## Computed band gap, effective hole mass and effective electron mass for a set of crystals of space group R3m

For 7 crystals of space group R3m, the band gap, effective hole mass and effective electron mass were calculated with PBEsol in SIESTA, and the table gathers the results. The atomic positions and cell shapes were taken from LDA relaxations done beforehand. Unlike the other columns, the mean atomic mass comes straight from the formula rather than from the calculations.

| crystal | band gap (eV) | hole mass (mₑ) | electron mass (mₑ) | mean atomic mass (u) |
|---|---|---|---|---|
| Zn5TeSe4 | 0.731 | 0.275 | 0.099 | 77.04 |
| Al3BAs4 | 0.565 | 0.210 | 0.128 | 48.93 |
| Si9Ge | 0.416 | 0.206 | 0.262 | 32.54 |
| Al3BP4 | 0.953 | 0.343 | 0.345 | 26.96 |
| Sc3AlInN5 | 0.789 | 0.592 | 0.432 | 34.67 |
| SrCaPt3O8 | 0.728 | 2.541 | 1.501 | 64.69 |
| BaCaPt3O8 | 0.445 | 2.569 | 1.941 | 68.51 |

Across the table, effective hole masses run from 0.206 mₑ for Si9Ge to 2.569 mₑ for BaCaPt3O8. In most rows, effective electron mass and effective hole mass move together: a larger effective electron mass usually comes with a larger effective hole mass. Si9Ge and Zn5TeSe4 do not fit the pattern. The effective electron mass of Si9Ge, 0.262 mₑ, is larger than that of Zn5TeSe4, 0.099 mₑ, but its effective hole mass is smaller: 0.206 mₑ versus 0.275 mₑ. Whether every crystal here can actually be made is a question these calculations cannot answer, and some are known only on paper.